Computed values of formation energy and lattice parameter b for crystals of space group P2/m that contain tellurium

Every value in the table below is a calculated one: MACE 0.3.16 was used with MACE-MPA-0+D3(BJ) to obtain the formation energy and lattice parameter b of 15 crystals of space group P2/m that contain tellurium.

```
crystal         formation energy (eV/atom)  b (Å)
As4Te4SeS                            −0.06  3.934
Sb4Te5Se                             −0.17  4.235
BiSbTe3                              −0.20  4.314
Sb4Te4SeS                            −0.21  4.172
Sb4Te3S3                             −0.22  4.108
LiInBi4Sb4Te14                       −0.25  4.298
BiSbTe2Se                            −0.27  4.231
Bi2Te2Se                             −0.30  4.302
LiInBi8Te14                          −0.31  4.349
Bi4Te3S3                             −0.32  4.186
Bi4Te4SeS                            −0.34  4.254
Bi4TeSe2S3                           −0.39  4.125
WMoTeSe3                             −0.52  3.332
NaSbTeSe                             −0.56  4.239
ScSbTe3                              −0.65  4.117
```

Of all the crystals in the table, As4Te4SeS has the highest formation energy, at −0.06 eV/atom, and ScSbTe3 the lowest formation energy, at −0.65 eV/atom. In this table the lattice parameter b and the formation energy show no clear relation to each other. Compare BiSbTe2Se and NaSbTeSe. Their lattice parameter b is very similar, 4.231 Å against 4.239 Å, while the formation energy is −0.27 eV/atom for BiSbTe2Se and −0.56 eV/atom for NaSbTeSe. For As4Te4SeS −0.06 eV/atom, Sb4Te4SeS −0.21 eV/atom, Bi4Te4SeS −0.34 eV/atom, where one element is replaced by the next one down the same group, the formation energy goes down at each step.